The table below gives the Drude plasma energy, product of resistivity and mean free path, electron–phonon coupling constant and Debye temperature of 9 crystals of the Cu3Au type, as calculated with PBEsol in the unnamed code.

| crystal | Drude plasma energy (eV) | resistivity × mean free path (×10⁻¹⁶ Ω m²) | electron–phonon coupling λ | elastic Debye temperature (K) |
|---|---|---|---|---|
| Ag3Au | 8.649 | 9.1 | 0.1 | 218.2 |
| ScIn3 | 6.189 | 10.5 | 0.5 | 228.2 |
| LaIn3 | 5.825 | 11.8 | 0.5 | 231.0 |
| InPt3 | 4.946 | 9.4 | 0.4 | 272.1 |
| NiW3 | 6.999 | 6.3 | 0.6 | 314.1 |
| Al3Rh | 5.679 | 12.3 | 0.3 | 430.8 |
| LuAl3 | 6.117 | 12.4 | 0.3 | 430.9 |
| YAl3 | 5.811 | 14.0 | 0.3 | 515.2 |
| ScAl3 | 5.751 | 13.1 | 0.2 | 623.0 |

The Debye temperature is highest for ScAl3 (623.0 K) and lowest for Ag3Au (218.2 K). Where the product of resistivity and mean free path is larger, the Debye temperature is mostly higher too. Against this tendency, ScIn3 has a larger product of resistivity and mean free path than NiW3 (10.5 ×10⁻¹⁶ Ω m² against 6.3 ×10⁻¹⁶ Ω m²) and still a lower Debye temperature (228.2 K against 314.1 K). The 4 crystals that contain aluminium have a mean Debye temperature of 500.0 K, and the others one of 252.7 K.